The table reports refractive index and effective hole mass for 6 crystals that contain silicon. These values were not measured but calculated, with PBEsol in VASP 6.6.1.

| crystal | structure | long-wavelength refractive index | hole mass (mₑ) |
|---|---|---|---|
| Ti2SiSnO8 | I-4m2 | 2.5 | 1.4 |
| SiGeSn2O8 | Cmmm | 2.1 | 1.4 |
| HfSiO4 | Cmmm | 2.1 | 1.6 |
| Si2GeSnO8 | P2 | 2.0 | 1.8 |
| TiSi2O6 | C222 | 1.7 | 2.1 |
| SiO2 | Fddd | 1.5 | 2.3 |

An inverse relation between refractive index and effective hole mass is seen: the crystals with a higher refractive index mostly show a smaller effective hole mass. The refractive index is highest for Ti2SiSnO8 (2.5) and lowest for SiO2 (1.5). The 3 crystals that contain tin have a mean refractive index of 2.2, compared with 1.8 for the remaining crystals. Whether all of these crystals can be made is not shown by calculations of this kind, and several exist only on paper.